This section reports calculated c-axis product of resistivity and mean free path and Debye temperature for 9 crystals of space group P4/mmm that contain palladium. All values come from PBEsol calculations carried out in the unnamed code.

```json
[
  {"crystal": "La2CuPd", "c-axis product of resistivity and mean free path (×10⁻¹⁶ Ω m²)": 10.827, "elastic Debye temperature (K)": 158.43},
  {"crystal": "Pd4SiGe", "c-axis product of resistivity and mean free path (×10⁻¹⁶ Ω m²)": 6.838, "elastic Debye temperature (K)": 304.25},
  {"crystal": "InAu2Pd", "c-axis product of resistivity and mean free path (×10⁻¹⁶ Ω m²)": 9.944, "elastic Debye temperature (K)": 186.30},
  {"crystal": "ZnPd", "c-axis product of resistivity and mean free path (×10⁻¹⁶ Ω m²)": 7.208, "elastic Debye temperature (K)": 329.19},
  {"crystal": "Y3Zn2Pd", "c-axis product of resistivity and mean free path (×10⁻¹⁶ Ω m²)": 26.308, "elastic Debye temperature (K)": 286.87},
  {"crystal": "InAuPd2", "c-axis product of resistivity and mean free path (×10⁻¹⁶ Ω m²)": 19.739, "elastic Debye temperature (K)": 282.05},
  {"crystal": "In2Pd", "c-axis product of resistivity and mean free path (×10⁻¹⁶ Ω m²)": 9.592, "elastic Debye temperature (K)": 197.48},
  {"crystal": "AuPd", "c-axis product of resistivity and mean free path (×10⁻¹⁶ Ω m²)": 12.030, "elastic Debye temperature (K)": 233.93},
  {"crystal": "AuPdSn4", "c-axis product of resistivity and mean free path (×10⁻¹⁶ Ω m²)": 10.700, "elastic Debye temperature (K)": 114.48}
]
```

At 329.19 K, the Debye temperature of ZnPd exceeds that of every other entry, and at 114.48 K, the Debye temperature of AuPdSn4 is below all the rest. The c-axis product of resistivity and mean free path and the Debye temperature do not appear to be related in any consistent way here.